We calculated the volume per atom and maximum zone-centre phonon frequency without LO shift of 6 crystals of space group Pm-3m with PBEsol, using CP2K. The results are collected in the table.

```json
[
  {"crystal": "GaAl3N4", "volume per atom (Å³)": 8.70, "max. phonon at Γ, no LO shift (cm⁻¹)": 673.86},
  {"crystal": "HfAg3C", "volume per atom (Å³)": 15.96, "max. phonon at Γ, no LO shift (cm⁻¹)": 474.67},
  {"crystal": "La3InN", "volume per atom (Å³)": 26.64, "max. phonon at Γ, no LO shift (cm⁻¹)": 335.12},
  {"crystal": "Sr3BiN", "volume per atom (Å³)": 28.60, "max. phonon at Γ, no LO shift (cm⁻¹)": 229.79},
  {"crystal": "Sr4Te3Se", "volume per atom (Å³)": 35.04, "max. phonon at Γ, no LO shift (cm⁻¹)": 140.97},
  {"crystal": "Pb4Se3S", "volume per atom (Å³)": 29.04, "max. phonon at Γ, no LO shift (cm⁻¹)": 101.10}
]
```

Of the crystals in the table, GaAl3N4 had the highest maximum zone-centre phonon frequency without LO shift (673.86 cm⁻¹) and Pb4Se3S the lowest maximum zone-centre phonon frequency without LO shift (101.10 cm⁻¹). There was a general trend in the table for the maximum zone-centre phonon frequency without LO shift to be lower when the volume per atom was larger. Comparing Sr4Te3Se with Pb4Se3S gave an exception. Sr4Te3Se had a larger volume per atom, 35.04 Å³ against 29.04 Å³, and still a maximum zone-centre phonon frequency without LO shift that was higher, 140.97 cm⁻¹ against 101.10 cm⁻¹.